The values of maximum shift of a host atom, defect formation energy, gap between filled and empty levels and outward shift of the neighbours in this table are calculated, not measured. They come from rev-vdW-DF2 runs in Quantum ESPRESSO for 11 tellurium vacancies.

| crystal | crystal structure | defect | max. shift of a host atom (Å) | defect formation energy (eV) | gap between filled and empty levels (eV) | mean outward shift of neighbours (Å) |
|---|---|---|---|---|---|---|
| MoTeSe | P6_3mc | Te vacancy, cell of 23 atoms | 0.094 | 2.44 | 0.166 | −0.08 |
| Ge2Sb2Te5 | P-3m1 | Te vacancy (next to 6 Ge), cell of 35 atoms | 0.167 | 2.21 | 0.000 | −0.07 |
| Mo2Te3Se | P3m1 | Te vacancy (site 1 of 3), cell of 23 atoms | 0.132 | 2.56 | 0.179 | −0.10 |
| Mo2TeS3 | P3m1 | Te vacancy, cell of 23 atoms | 0.091 | 1.50 | 0.109 | −0.07 |
| Ga2TeSe | P-6m2 | Te vacancy, cell of 31 atoms | 0.267 | 2.19 | 0.169 | −0.25 |
| W3MoTe4Se4 | P3m1 | Te vacancy (site 4 of 4), cell of 35 atoms | 0.030 | 2.36 | 0.000 | −0.02 |
| WMoTeS3 | P3m1 | Te vacancy, cell of 23 atoms | 0.092 | 1.45 | 0.111 | −0.07 |
| GeBiSb3Te7 | P3m1 | Te vacancy (site 1 of 7), cell of 35 atoms | 0.154 | 1.58 | 0.203 | −0.15 |
| Mo2TeSe2S | P3m1 | Te vacancy, cell of 23 atoms | 0.107 | 1.82 | 0.402 | −0.08 |
| Ge2SbAsTe5 | P3m1 | Te vacancy (next to 3 As and 3 Ge), cell of 35 atoms | 0.202 | 2.01 | 0.000 | −0.03 |
| Sc2Ge2Te5 | P-3m1 | Te vacancy (next to 3 Ge and 3 Sc), cell of 35 atoms | 0.576 | 2.49 | 0.345 | −0.20 |

Crystals with a larger outward shift of the neighbours mostly have a smaller gap between filled and empty levels. The tendency has exceptions. The Te vacancy in Mo2TeSe2S and the Te vacancy in Ga2TeSe do not fit the tendency. The outward shift of the neighbours is −0.08 Å for the Te vacancy in Mo2TeSe2S and −0.25 Å for the Te vacancy in Ga2TeSe. The gap between filled and empty levels is 0.402 eV for the Te vacancy in Mo2TeSe2S and 0.169 eV for the Te vacancy in Ga2TeSe, so the gap between filled and empty levels of the Te vacancy in Mo2TeSe2S is larger. The mean gap between filled and empty levels is 0.068 eV for the 3 crystals that contain antimony. It is 0.185 eV for the remaining ones. Only neutral defects are considered. Their energies assume exchange of atoms with the pure elements.